This table contains 14 films with (001) faces. Their density of states near the Fermi level and work function were computed in VASP 6.6.1 with LDA. Before the values were calculated, the structures were relaxed with PBEsol.

```
crystal          crystal structure                     film  DOS within 0.2 eV of the Fermi level (states/eV per atom)  work function (eV)
HfC(001)                 rock salt                   20.7 Å                                                        0.1                4.41
MoGe2(001)                    Pnma                   17.1 Å                                                        0.3                4.24
PdSi(001)                     Pnma                   15.2 Å                                                        0.4                4.86
Sn4S5(001)                    I4/m                    5.5 Å                                                        0.4                4.83
NbPSe(001)                    Immm                   12.4 Å                                                        0.4                5.15
Al2Cu(001)                    P2/m                    6.6 Å                                                        0.5                4.46
ThGe2(001)                       –  10 Å, Th at the surface                                                        0.6                3.78
Re2Te3Se(001)                    –  13 Å, Se at the surface                                                        0.7                5.07
Al3Fe4(001)                      –  10 Å, Al at the surface                                                        0.8                3.87
ZrSi(001)                     Pnma                    7.9 Å                                                        0.9                4.12
NiPd2RuGe2(001)              P-4m2                   12.8 Å                                                        0.9                5.03
Fe4Co(001)                  I4/mmm                    7.0 Å                                                        1.3                4.30
TiW(001)                    P2_1/m                   20.5 Å                                                        1.3                3.65
Rh(001)                          –   9 Å, Rh at the surface                                                        1.5                5.48
```

For Rh(001) a work function of 5.48 eV was obtained, the largest in the set, and for TiW(001) one of 3.65 eV, the smallest. In this set, the work function and the density of states near the Fermi level appear to be unrelated. Although MoGe2(001) and Fe4Co(001) have almost equal work functions (4.24 eV and 4.30 eV), their densities of states near the Fermi level are clearly different, at 0.3 states/eV per atom and 1.3 states/eV per atom.